### Calculated volume per atom and Young's modulus for crystals that contain copper

Using MACE with MACE-MPA-0, we computed the volume per atom and Young's modulus of 10 crystals that contain copper. The table summarizes the results.

```
crystal      structure  volume per atom (Å³)  Young's modulus (GPa)
Cu2Ag2SO          Cmm2                  19.4                     12
Cu3AuO2           R-3m                  14.3                     13
Sc3CuSe2S3       P-62m                  30.0                     24
CuGeSe3            R3c                  21.2                     27
CoNi3Cu2Sn6      P-3m1                  18.0                    101
LiNi3Cu3Ge        Amm2                  11.7                    114
TiAlCuRh         F-43m                  14.1                    126
TiCu9Pt2        P4/mmm                  13.0                    129
Fe3Cu5            Pmm2                  12.0                    129
Co3NiCu4        P4/mmm                  11.5                    177
```

As the volume per atom rises, the Young's modulus mostly drops, though not in every case. Sc3CuSe2S3 runs against this trend: its volume per atom is larger than that of Cu2Ag2SO (30.0 Å³ against 19.4 Å³), yet its Young's modulus, at 24 GPa, is higher than the 12 GPa of Cu2Ag2SO.